Listed here are 6 crystals that contain titanium together with their density, effective hole mass and mean nearest-neighbour distance, each obtained from a WC calculation in ABINIT.

```
crystal     structure  density (g/cm³)  hole mass (mₑ)  mean nearest-neighbour distance (Å)
LiTiAlPd        F-43m            5.506           1.195                                 2.64
Ba2ZrTiO6       Fm-3m            6.253           1.130                                 2.17
TiSnO3           P4mm            5.518           0.465                                 1.95
PbTiO3           Amm2            8.146           0.454                                 1.99
BaTiO3           Amm2            6.045           1.164                                 2.07
BaSrZrTiO6      F-43m            5.780           1.189                                 2.15
```

- Sorting the table by mean nearest-neighbour distance shows the effective hole mass changing in the same direction in most cases, if not in all.
- Among the crystals that break the pattern are Ba2ZrTiO6 and BaTiO3, where a larger mean nearest-neighbour distance for Ba2ZrTiO6 (2.17 Å against 2.07 Å) goes with a smaller effective hole mass (1.130 mₑ against 1.164 mₑ).
- The 3 crystals that contain barium have a mean effective hole mass of 1.161 mₑ, while the remaining ones average 0.705 mₑ.